The table below lists the Debye temperature and elastic constant C12 of 11 crystals of space group P3m1, all calculated with MACE-MPA-0 in MACE 0.3.16.

```
crystal,elastic Debye temperature (K),C12 (GPa)
Hg3Te2Se,141.0,28.4
GaIn2Sb3,194.9,29.6
Mn2BeSeS2,236.2,19.5
Mg8TeSe3S4,276.9,41.2
Ta2VWC2,435.5,183.3
CuAgIrRu,300.5,147.3
Mg4HfGeO8,389.6,72.4
HfNbN,375.1,122.6
TaGaN2,337.6,148.8
MgCuSeS,202.8,51.2
GaBSbP,358.2,60.3
```

The Debye temperature and the elastic constant C12 tend to rise together in this table, although not without exception. Compare Mg4HfGeO8 with TaGaN2. Although Mg4HfGeO8 has the higher Debye temperature of the two (389.6 K and 337.6 K), its elastic constant C12 of 72.4 GPa is lower than the 148.8 GPa of TaGaN2. If we pick out the 4 crystals that contain selenium, their average elastic constant C12 is 35.1 GPa. For the others, it is 109.2 GPa.